# Results for crystals of space group I-42d (lattice parameter a and lattice thermal conductivity at 300 K)

The table lists 6 crystals of space group I-42d with their lattice parameter a and lattice thermal conductivity at 300 K. Every value comes from my PET-MAD-S 1.6 calculations in UPET 0.3.1.

```
crystal   a (Å)  lattice thermal conductivity at 300 K (W/(m K))
LiBO2    4.1757                                             31.8
GeO2     5.0344                                             14.7
GeS2     5.6619                                              8.1
AgBO2    4.6611                                              7.3
SiSe2    5.8325                                              6.8
GeSe2    5.9198                                              4.3
```

- There is a loose tendency for crystals with a larger lattice parameter a to have a lower lattice thermal conductivity at 300 K.
- An exception I noticed is GeO2: its lattice parameter a of 5.0344 Å is above the 4.6611 Å of AgBO2, but its lattice thermal conductivity at 300 K, 14.7 W/(m K), is higher than the 7.3 W/(m K) I get for AgBO2.
- The series GeO2 14.7 W/(m K), GeS2 8.1 W/(m K), GeSe2 4.3 W/(m K) shows the lattice thermal conductivity at 300 K dropping steadily as the element moves down the group.
- Among the 3 crystals that contain oxygen, the mean lattice thermal conductivity at 300 K is 17.9 W/(m K), compared with 6.4 W/(m K) for the remaining ones.